# Density of states near the Fermi level, shear modulus, maximum zone-centre phonon frequency without LO shift and elastic constant C33 for a set of crystals of space group P-3m1

In this exercise we examine 7 crystals of space group P-3m1. The table reports their density of states near the Fermi level, shear modulus, maximum zone-centre phonon frequency without LO shift and elastic constant C33, each calculated with PBEsol as implemented in GPAW.

| crystal | DOS within 0.2 eV of the Fermi level (states/eV per atom) | shear modulus (GPa) | max. phonon at Γ, no LO shift (cm⁻¹) | C33 (GPa) |
|---|---|---|---|---|
| TiAlWC | 0.34 | 123 | 690.4 | 321.3 |
| TaNb2C3 | 0.33 | 224 | 665.8 | 566.7 |
| HfTa2C3 | 0.28 | 226 | 664.7 | 565.0 |
| Ba2SrSi6 | 0.31 | 38 | 421.7 | 71.7 |
| AlCu2Ru | 0.81 | 73 | 319.5 | 330.7 |
| CuPtSb2 | 0.35 | 33 | 217.3 | 194.8 |
| Zn3TeSe2 | 0.25 | 34 | 171.8 | 125.1 |

Among these crystals, TiAlWC has the highest maximum zone-centre phonon frequency without LO shift and Zn3TeSe2 the lowest. A higher maximum zone-centre phonon frequency without LO shift is generally accompanied by a higher shear modulus in this table.

The tendency does not hold in every case. Compare TiAlWC and HfTa2C3: the former has the higher maximum zone-centre phonon frequency without LO shift (690.4 cm⁻¹ against 664.7 cm⁻¹), but its shear modulus is lower (123 GPa against 226 GPa). For the 3 crystals that contain carbon, the mean maximum zone-centre phonon frequency without LO shift amounts to 673.6 cm⁻¹, compared with 282.6 cm⁻¹ for the remainder of the table.